# Formation energy, longitudinal speed of sound and Young's modulus of crystals of space group Cm

This table holds formation energy, longitudinal speed of sound and Young's modulus of 12 crystals of space group Cm. Each value is a PET-OMat-S result from UPET.

| crystal | formation energy (eV/atom) | longitudinal speed of sound (km/s) | Young's modulus (GPa) |
|---|---|---|---|
| TaNb5As3P3 | -0.81 | 6.2 | 247 |
| Mg3Zn2Se2S3 | -1.11 | 5.1 | 57 |
| In6SbAs5 | -0.20 | 3.8 | 60 |
| Zn2CdHg3Te3S3 | -0.33 | 3.3 | 46 |
| Zn2HgPbTe4 | -0.30 | 2.3 | 23 |
| Fe3CoNiPd | 0.00 | 5.1 | 159 |
| Y2Sc3AlN6 | -1.67 | 8.1 | 267 |
| Al3Sb2As | -0.24 | 4.9 | 78 |
| Si4SnC | 0.42 | 6.1 | 102 |
| Sc2AlInN4 | -1.13 | 8.1 | 297 |
| Cd5SeS4 | -0.64 | 3.9 | 46 |
| NbWAs2P2 | -0.37 | 5.7 | 219 |

Young's modulus and longitudinal speed of sound tend to rise together. A higher Young's modulus usually comes with a higher longitudinal speed of sound. The tendency does not always hold. For Al3Sb2As, the Young's modulus is higher than for Mg3Zn2Se2S3 (78 GPa against 57 GPa), and still its longitudinal speed of sound is lower (4.9 km/s against 5.1 km/s).

Split the table into the 3 crystals that contain zinc and the rest. The mean Young's modulus is 42 GPa in the first group and 164 GPa in the second. Sc2AlInN4 has the highest Young's modulus in the table, 297 GPa. Zn2HgPbTe4 has the lowest, 23 GPa.